**Density of states near the Fermi level, mean nearest-neighbour distance and band gap of crystals that contain tin: calculated values**

Calculations with PBE in Quantum ESPRESSO gave the density of states near the Fermi level, mean nearest-neighbour distance and band gap for 13 crystals that contain tin, which are tabulated below.

\begin{tabular}{lrrr}
\hline
crystal & DOS within 0.2 eV of the Fermi level (states/eV per atom) & mean nearest-neighbour distance (Å) & band gap (eV) \\
\hline
AuSn2 (fluorite) & 0.577 & 2.95 & 0.0 \\
AuSn2Sb (P-3m1) & 0.476 & 2.96 & 0.0 \\
Zr2SnC (P6\_3/mmc) & 0.403 & 2.51 & 0.0 \\
Si2Sn (P6/mmm) & 0.561 & 2.67 & 0.0 \\
Si4Ge5Sn (R3m) & 0.056 & 2.44 & 0.0 \\
Nb3Sn (Cu3Au type) & 1.035 & 2.99 & 0.0 \\
SiSn (R-3m) & 0.232 & 2.57 & 0.0 \\
Li2Sn (P6\_3/mmc) & 0.301 & 2.79 & 0.0 \\
InSn (P4/mmm) & 0.502 & 3.19 & 0.0 \\
GeSn2C (R3m) & 0.190 & 2.35 & 0.0 \\
LaNi2Sn2 (I4/mmm) & 0.799 & 2.72 & 0.0 \\
SrTiNbSnO6 (F-43m) & 0.269 & 2.16 & 0.0 \\
Ge5Sn3 (P3m1) & 0.068 & 2.58 & 0.0 \\
\hline
\end{tabular}

Of the crystals listed, InSn had the largest mean nearest-neighbour distance (3.19 Å) and SrTiNbSnO6 the smallest (2.16 Å). The mean nearest-neighbour distance tended to rise with the density of states near the Fermi level. One deviation concerned LaNi2Sn2 and AuSn2Sb. Although LaNi2Sn2 had the higher density of states near the Fermi level, with 0.799 states/eV per atom against 0.476 states/eV per atom, its mean nearest-neighbour distance (2.72 Å) was smaller than that of AuSn2Sb (2.96 Å).